### Effective hole mass and band gap across sheets that contain hafnium

For 6 sheets that contain hafnium, the effective hole mass and band gap were calculated with rev-vdW-DF2, using CP2K 2026.2. The results are collected in the table that follows. The atomic positions and cell shapes come from a prior relaxation at the PBE+D3(BJ) level.

| crystal | form | hole mass (mₑ) | band gap (eV) |
|---|---|---|---|
| ZrHfN2Cl2 | 2 layers | 2.05 | 2.0 |
| Hf3Se2S4 | single layer | 0.22 | 0.9 |
| ZrHf2Ti2S10 | single layer | 0.21 | 0.6 |
| Hf2TiS6 | single layer | 0.22 | 0.6 |
| ZrHf2Se4S2 | single layer | 0.18 | 0.6 |
| HfSe2 | 2 layers | 0.18 | 0.5 |

Among these crystals, ZrHfN2Cl2 has the largest band gap, at 2.0 eV, and HfSe2 the smallest, at 0.5 eV. Read row by row, the table suggests that the band gap mostly follows the effective hole mass upward.